For 9 crystals that contain caesium, we collect here the effective electron mass and minimum direct gap as calculated with r2SCAN+D3(BJ) using GPAW. The geometries were taken from an earlier relaxation carried out with r2SCAN. Unlike the other columns, the mean atomic mass comes from the formula alone rather than from the calculations.

```json
[
  {"crystal": "CsGeIBr2 (P4/mmm)", "electron mass (mₑ)": 0.087, "mean atomic mass (u)": 98, "minimum direct gap (eV)": 0.55},
  {"crystal": "CsZnAs3O6 (R3)", "electron mass (mₑ)": 0.907, "mean atomic mass (u)": 47, "minimum direct gap (eV)": 3.52},
  {"crystal": "CsPbIBr2 (P4/mmm)", "electron mass (mₑ)": 0.184, "mean atomic mass (u)": 125, "minimum direct gap (eV)": 1.73},
  {"crystal": "CsCaIBr2 (P4/mmm)", "electron mass (mₑ)": 0.657, "mean atomic mass (u)": 92, "minimum direct gap (eV)": 5.02},
  {"crystal": "CsHgAs3O6 (R3)", "electron mass (mₑ)": 0.998, "mean atomic mass (u)": 59, "minimum direct gap (eV)": 2.31},
  {"crystal": "Cs2S3 (Cmc2_1)", "electron mass (mₑ)": 0.683, "mean atomic mass (u)": 72, "minimum direct gap (eV)": 1.71},
  {"crystal": "CsCdIBr2 (P4/mmm)", "electron mass (mₑ)": 0.161, "mean atomic mass (u)": 106, "minimum direct gap (eV)": 1.24},
  {"crystal": "CsCdAs3O6 (R3)", "electron mass (mₑ)": 0.896, "mean atomic mass (u)": 51, "minimum direct gap (eV)": 3.21},
  {"crystal": "Cs2IBr (P4/mmm)", "electron mass (mₑ)": 0.316, "mean atomic mass (u)": 118, "minimum direct gap (eV)": 4.54}
]
```

At one end of the range sits CsHgAs3O6, with an effective electron mass of 0.998 mₑ. At the other end is CsGeIBr2, with 0.087 mₑ. Broadly, crystals with a higher mean atomic mass tend to have a smaller effective electron mass. Not every crystal follows this pattern. Compare CsPbIBr2 and CsGeIBr2, whose mean atomic mass values are 125 u and 98 u, respectively. Although the mean atomic mass of CsPbIBr2 is higher, its effective electron mass (0.184 mₑ) is larger than that of CsGeIBr2 (0.087 mₑ). For the series CsZnAs3O6 0.907 mₑ, CsCdAs3O6 0.896 mₑ, CsHgAs3O6 0.998 mₑ, where only one element changes down a group, the effective electron mass does not move consistently in either direction.